### Phosphorus vacancies in crystals that contain phosphorus: outward shift of the neighbours, maximum shift of a host atom, density of states near the Fermi level and defect formation energy

For 8 phosphorus vacancies in crystals that contain phosphorus, outward shift of the neighbours, maximum shift of a host atom, density of states near the Fermi level and defect formation energy were computed at the PBEsol level with VASP, as listed below.

| crystal | crystal structure | defect | mean outward shift of neighbours (Å) | max. shift of a host atom (Å) | DOS within 0.4 eV of the Fermi level (states/eV per atom) | defect formation energy (eV) |
|---|---|---|---|---|---|---|
| AlB2PN2 | Imm2 | P vacancy, cell of 29 atoms | −0.302 | 0.5 | 0.12 | −0.93 |
| InBP2 | R3m | P vacancy (4-fold site), cell of 27 atoms | 0.325 | 0.4 | 0.14 | −0.46 |
| AlB3Sb2P2 | Cmm2 | P vacancy, cell of 31 atoms | −0.464 | 2.2 | 0.15 | 0.45 |
| Ca2Cu6P5 | I4/mmm | P vacancy (site 1 of 3), cell of 25 atoms | 0.000 | 0.2 | 0.24 | 1.67 |
| CdSnAsP | R3m | P vacancy, cell of 27 atoms | −0.199 | 0.4 | 0.31 | 0.90 |
| LiLaSnP2 | Pmmm | P vacancy, cell of 29 atoms | −0.321 | 0.3 | 0.36 | 1.14 |
| ZrRuP | P-62m | P vacancy (next to 6 Ru and 3 Zr), cell of 26 atoms | −0.035 | 0.4 | 0.48 | 2.68 |
| MoP | WC type | P vacancy, +1.2% biaxial strain in the (0001) plane, cell of 35 atoms | 0.013 | 0.1 | 0.53 | 3.54 |

A larger maximum shift of a host atom tends to go with a lower defect formation energy in this set. Compare the P vacancy in ZrRuP with the P vacancy in LiLaSnP2: maximum shift of a host atom 0.4 Å and 0.3 Å, defect formation energy 2.68 eV and 1.14 eV. Here the larger maximum shift of a host atom comes with the higher defect formation energy.

For the remaining entries the mean maximum shift of a host atom is 0.3 Å, against 1.0 Å for the 3 that contain boron. The maximum shift of a host atom is largest for the P vacancy in AlB3Sb2P2 at 2.2 Å and smallest for the P vacancy in MoP at 0.1 Å.